Band gaps of crystals that contain hafnium

The band gaps of 20 crystals that contain hafnium were computed with GLLB-SC in GPAW 26.7.0. The table collects the results. Before these calculations, the structures were relaxed with r2SCAN. Unlike the other columns, the mean atomic mass comes from the formula, not from the calculations.

<table>
<tr><th>crystal</th><th>structure</th><th>mean atomic mass (u)</th><th>band gap (eV)</th></tr>
<tr><td>Zr2HfTiO8</td><td>I-42m</td><td>44.73</td><td>5.7</td></tr>
<tr><td>ZrHfTi2O8</td><td>Pmmm</td><td>41.12</td><td>3.9</td></tr>
<tr><td>HfAl2Ru</td><td>F-43m</td><td>83.38</td><td>0.6</td></tr>
<tr><td>SrHfO3</td><td>P4/mbm</td><td>62.82</td><td>6.8</td></tr>
<tr><td>HfSnS3O</td><td>Cm</td><td>68.23</td><td>1.4</td></tr>
<tr><td>HfO2</td><td>Pnma</td><td>70.16</td><td>6.0</td></tr>
<tr><td>Sr2HfTiO6</td><td>Fm-3m</td><td>49.76</td><td>4.9</td></tr>
<tr><td>Hf3PbO8</td><td>Immm</td><td>72.56</td><td>3.4</td></tr>
<tr><td>HfSnO4</td><td>I4_1/amd</td><td>60.20</td><td>5.0</td></tr>
<tr><td>ZrHf2TiO8</td><td>Immm</td><td>52.01</td><td>4.9</td></tr>
<tr><td>Hf3SnO8</td><td>P-4m2</td><td>65.18</td><td>4.9</td></tr>
<tr><td>ZrHfO4</td><td>P-4m2</td><td>55.62</td><td>7.4</td></tr>
<tr><td>ZrHfO4</td><td>P2_1</td><td>55.62</td><td>6.7</td></tr>
<tr><td>Hf2Pt2SeS7</td><td>Cm</td><td>87.54</td><td>1.1</td></tr>
<tr><td>HfSn3O8</td><td>P2</td><td>55.22</td><td>4.7</td></tr>
<tr><td>HfTiO4</td><td>I4_1/amd</td><td>48.39</td><td>6.1</td></tr>
<tr><td>Sr2HfTiO6</td><td>P4/mmm</td><td>49.76</td><td>4.7</td></tr>
<tr><td>Hf3TiO8</td><td>I-42m</td><td>59.28</td><td>5.7</td></tr>
<tr><td>ZrHf3O8</td><td>P-4m2</td><td>62.89</td><td>7.6</td></tr>
<tr><td>HfO2</td><td>Pa-3</td><td>70.16</td><td>6.9</td></tr>
</table>

We find no clear link between the mean atomic mass and the band gap here. The band gap ranges from 0.6 eV for HfAl2Ru to 7.6 eV for ZrHf3O8.